Calculations with TPSS in VASP 6.6.1 give the maximum atomic spin moment and maximum gap near the Fermi level of the 12 point defects in crystals that contain oxygen collected in the table. The crystal structures had been relaxed beforehand with another method, PBEsol.

| crystal | crystal structure | defect | max. spin moment of an atom (μB) | max. gap near the Fermi level (eV) |
|---|---|---|---|---|
| GeC3O8 | C2 | Ga-doped, cell of 24 atoms | 0.157 | 4.4 |
| KBe2BO3F2 | R32 | N-doped, cell of 36 atoms | 0.562 | 4.2 |
| NaHO | P2_1/m | F interstitial, cell of 25 atoms | 0.160 | 4.0 |
| ZrHfO4 | Pc | Zr vacancy, cell of 23 atoms | 0.488 | 3.9 |
| Sc2AlInO6 | R3 | Ti-doped, cell of 40 atoms | 0.830 | 3.7 |
| Ba2ZrHfO6 | P4/mmm | 25% K | 0.077 | 3.5 |
| ZnCdW2O8 | P2 | 12.5% F | 0.650 | 2.8 |
| BaZrO3 | cubic perovskite | 16.7% N | 0.546 | 1.7 |
| MgTiO3 | C2/m | P-doped, cell of 30 atoms | 0.379 | 1.6 |
| SrTiO3 | cubic perovskite | 25% V | 0.697 | 1.4 |
| NaCoO2 | P6_3/mmc | Na vacancy, cell of 31 atoms | 0.116 | 1.0 |
| MgZn2O3 | P3m1 | Cu-doped, cell of 36 atoms | 0.595 | 0.6 |

Knowing the maximum gap near the Fermi level of a crystal in this table tells us little about its maximum atomic spin moment. No crystal in the table exceeds Ti-doped Sc2AlInO6 in maximum atomic spin moment, which reaches 0.830 μB there, and none falls below Ba2ZrHfO6 with 25% K, at 0.077 μB.